For 9 crystals that contain niobium, the densities of states near the Fermi level were calculated with LDA in VASP 6.6.1, and the results are collected below. The geometries were taken from an earlier relaxation with r2SCAN, a method different from the one used here. Unlike the other columns, the mean atomic mass is not calculated but taken from the chemical formula.

| crystal | DOS within 0.2 eV of the Fermi level (states/eV per atom) | mean atomic mass (u) |
|---|---|---|
| Ta2NbMoP4 (P3m1) | 0.31 | 84.33 |
| NbCo2Rh (P4/mmm) | 0.93 | 78.42 |
| TiNbGe4 (F222) | 0.35 | 71.88 |
| Nb2BAs (P6_3/mmc) | 0.31 | 67.89 |
| HfNb2N3 (I4/mmm) | 0.31 | 67.72 |
| ZrNb2N3 (I4/mmm) | 0.39 | 53.18 |
| Zr2NbCN2 (Imm2) | 0.33 | 52.56 |
| BaSrZrNbO6 (F-43m) | 0.21 | 50.51 |
| Zr2Ti2NbN5 (C2/m) | 0.40 | 44.11 |

The density of states near the Fermi level ranges from 0.21 states/eV per atom for BaSrZrNbO6 up to 0.93 states/eV per atom for NbCo2Rh. The density of states near the Fermi level does not follow the mean atomic mass in any clear way here.